## Crystals of space group P3m1: elastic constant C13 and Young's modulus

Below you'll find 16 crystals of space group P3m1 with their elastic constant C13 and Young's modulus. These are calculated values. The method was SevenNet-0, run in SevenNet.

```json
[
  {"crystal": "Si3GeSn2", "C13 (GPa)": 39.3, "Young's modulus (GPa)": 22.1},
  {"crystal": "Zr3HfAlInN2", "C13 (GPa)": 119.7, "Young's modulus (GPa)": 118.0},
  {"crystal": "Ge11C", "C13 (GPa)": 43.6, "Young's modulus (GPa)": 51.1},
  {"crystal": "LuYO3", "C13 (GPa)": 105.7, "Young's modulus (GPa)": 99.0},
  {"crystal": "CoNiCu", "C13 (GPa)": 106.8, "Young's modulus (GPa)": 135.8},
  {"crystal": "Cd6SeS5", "C13 (GPa)": 36.2, "Young's modulus (GPa)": 33.2},
  {"crystal": "MgZn2CdS4", "C13 (GPa)": 40.1, "Young's modulus (GPa)": 59.5},
  {"crystal": "ZrSi2C3", "C13 (GPa)": 116.4, "Young's modulus (GPa)": 154.1},
  {"crystal": "YAlIn2N4", "C13 (GPa)": 82.0, "Young's modulus (GPa)": 110.9},
  {"crystal": "MgZnCu2O4", "C13 (GPa)": 94.2, "Young's modulus (GPa)": 67.2},
  {"crystal": "TiWN", "C13 (GPa)": 217.8, "Young's modulus (GPa)": 279.4},
  {"crystal": "Fe2NiPt", "C13 (GPa)": 176.8, "Young's modulus (GPa)": 126.8},
  {"crystal": "Si7Ge3Sn2", "C13 (GPa)": 41.9, "Young's modulus (GPa)": 70.2},
  {"crystal": "Zn3HgO4", "C13 (GPa)": 90.2, "Young's modulus (GPa)": 70.9},
  {"crystal": "NbSi5C6", "C13 (GPa)": 116.9, "Young's modulus (GPa)": 258.1},
  {"crystal": "CoNiPd", "C13 (GPa)": 128.9, "Young's modulus (GPa)": 161.2}
]
```

The Young's modulus ranges from 22.1 GPa for Si3GeSn2 to 279.4 GPa for TiWN. Crystals with a higher Young's modulus mostly have a higher elastic constant C13 as well. It is a tendency, not a strict rule.

Compare NbSi5C6 with Fe2NiPt. NbSi5C6 has the higher Young's modulus of the two, 258.1 GPa against 126.8 GPa. Its elastic constant C13 is still lower, 116.9 GPa against 176.8 GPa. Another exception is CoNiCu compared with Zr3HfAlInN2. CoNiCu has the higher Young's modulus, at 135.8 GPa against 118.0 GPa. Its elastic constant C13 is nonetheless lower, at 106.8 GPa against 119.7 GPa for Zr3HfAlInN2. For the 3 crystals that contain germanium, I get a mean Young's modulus of 47.8 GPa. The remaining ones give 128.8 GPa.